Values of change in volume per atom, density of states near the Fermi level and distance to the site's neighbours were computed with r2SCAN+rVV10 in the unnamed code for 10 point defects in crystals that contain germanium. They are listed below.

```
crystal     crystal structure                      defect  change in volume (%)  DOS within 0.4 eV of the Fermi level (states/eV per atom)  mean distance to neighbours (Å)
Cr3Ge                   Pm-3n                     8.33% V                 0.879                                                       0.68                           2.6480
BaCo2Ge2               I4/mmm                      10% Zn                 1.563                                                       0.60                           2.4257
Ti2SiGe                  Pmmm                    12.5% Ga                 0.220                                                       0.56                           2.7955
Ni2Ge                P6_3/mmc  Au-doped, cell of 36 atoms                 2.126                                                       0.54                           2.6699
MnAlGe                 P4/nmm  In-doped, cell of 24 atoms                 1.961                                                       0.35                           2.7113
CoNiSiGe               Pmn2_1                      25% Ga                 4.356                                                       0.33                           2.6066
Ni3IrSi3Ge                 Pm                    16.7% Sb                 4.884                                                       0.30                           2.6225
InGe2SbTe5               P3m1  Bi-doped, cell of 36 atoms                 0.164                                                       0.27                           3.1015
GeSeS                   P-3m1  Hf-doped, cell of 24 atoms                 1.921                                                       0.17                           2.5359
Ge                    diamond  As-doped, cell of 54 atoms                 0.753                                                       0.07                           2.5032
```

The highest density of states near the Fermi level in the table is that of Cr3Ge with 8.33% V, 0.68 states/eV per atom, and the lowest is that of As-doped Ge, 0.07 states/eV per atom. The values show no clear connection between density of states near the Fermi level and distance to the site's neighbours.